Calculated lattice parameter c, volume per atom and lattice parameter b of crystals of space group P1 that contain chlorine

The table below lists the lattice parameter c, volume per atom and lattice parameter b of 9 crystals of space group P1 that contain chlorine, which I calculated with PET-MAD-S 1.6+D3(BJ) in UPET 0.3.1.

\begin{tabular}{lrrr}
\hline
crystal & c (Å) & volume per atom (Å³) & b (Å) \\
\hline
Nb2Br3Cl5 & 7.2221 & 26.3 & 6.890 \\
HfTiBrCl7 & 7.2403 & 26.7 & 6.328 \\
Ti2Br3Cl5 & 7.4150 & 26.8 & 6.288 \\
YTaBr2Cl6 & 7.5038 & 29.2 & 6.334 \\
HfTiBr5Cl3 & 7.6361 & 29.2 & 6.375 \\
ZrHfBr3Cl5 & 7.5583 & 29.4 & 6.482 \\
Zr2Br3Cl5 & 7.5551 & 29.4 & 6.485 \\
Zr2Br5Cl3 & 7.6821 & 30.6 & 6.509 \\
ZrHfBr7Cl & 7.7544 & 31.7 & 6.632 \\
\hline
\end{tabular}

If I compare two crystals from the table, the one with the larger volume per atom more often than not has the larger lattice parameter c. Compare Zr2Br3Cl5 and HfTiBr5Cl3. The volume per atom is 29.4 Å³ for Zr2Br3Cl5 and 29.2 Å³ for HfTiBr5Cl3, the lattice parameter c 7.5551 Å and 7.6361 Å. Here the crystal with the larger volume per atom has the smaller lattice parameter c, contrary to the trend.